## A table of elastic constant C13, elastic constant C33 and minimum direct gap for crystals of three elements

Using VASP with PBEsol, the elastic constant C13, elastic constant C33 and minimum direct gap were calculated for 15 crystals of three elements. The table below shows what came out.

```
crystal            C13 (GPa)  C33 (GPa)  minimum direct gap (eV)
ScInN2 (P4/nmm)       130.37      317.7                     0.52
NaBeBi (P6_3/mmc)       7.97       32.9                     0.74
NaSbSe2 (R-3m)         24.57       53.5                     0.88
LaYTe3 (P3m1)          38.57       45.3                     0.96
KCuO (I4/mmm)          17.00       63.7                     1.34
NaSnN (P6_3mc)         14.59       89.0                     1.37
Li3BiO4 (I-42m)        52.25       74.1                     1.39
YGaN2 (R3m)            87.16      271.1                     1.41
LuTlSe2 (R-3m)         31.67       84.4                     1.61
Hf2SN2 (P-3m1)        104.15      281.5                     1.87
Na2HgI4 (P-42m)         4.41        3.8                     1.94
Si4SnC5 (I-4)         129.26      349.9                     2.05
CsLaS2 (R-3m)          25.06       68.3                     2.50
CaHgO2 (R-3m)          57.03      256.2                     2.86
BaWO4 (I4_1/a)         43.93       82.9                     4.65
```

If we compare the elastic constant C33 with the minimum direct gap, no clear pattern appears. Knowing one of them here does not tell us much about the other. The crystal with the largest minimum direct gap is BaWO4 (4.65 eV), and the one with the smallest minimum direct gap is ScInN2 (0.52 eV). Taking the mean minimum direct gap over the 4 crystals that contain oxygen gives 2.56 eV. For the remaining crystals, the mean is 1.44 eV. For LuTlSe2 the elastic constant C33 is 84.4 GPa, and for BaWO4 it is 82.9 GPa, which is very close. The minimum direct gap of the two is not close at all: 1.61 eV compared with 4.65 eV.